This table presents the band gap, electron affinity and ionisation energy of 7 films that contain oxygen. The values were computed with PBEsol+D3(BJ) using VASP. The crystal structures used in these calculations had previously been relaxed with PBE.

| crystal | crystal structure | film | band gap (eV) | electron affinity (eV) | ionisation energy (eV) |
|---|---|---|---|---|---|
| Na6PbO5(100) | I4mm | 11.7 Å | 0.182 | 3.485 | 3.666 |
| ZnCdO2(11-20) | P3m1 | 6.9 Å | 0.900 | 4.977 | 5.877 |
| SrSnO3(001) | Pnma | 11.6 Å | 1.210 | 4.734 | 5.944 |
| MgO(110) | rock salt | 4.5 Å | 1.224 | 3.275 | 4.499 |
| ZnSnO3(0001) | R-3 | 19.1 Å | 1.516 | 5.368 | 6.885 |
| AlInO3(100) | C2/m | 12.8 Å | 2.296 | 4.408 | 6.704 |
| SiO2(100) | – | 13 Å, O at the surface | 4.518 | 4.038 | 8.556 |

A larger band gap is usually accompanied by a higher ionisation energy in this table. Not every crystal fits. MgO(110) has a larger band gap than ZnCdO2(11-20) (1.224 eV against 0.900 eV), but a lower ionisation energy (4.499 eV against 5.877 eV). The band gap ranges from 0.182 eV for Na6PbO5(100) to 4.518 eV for SiO2(100).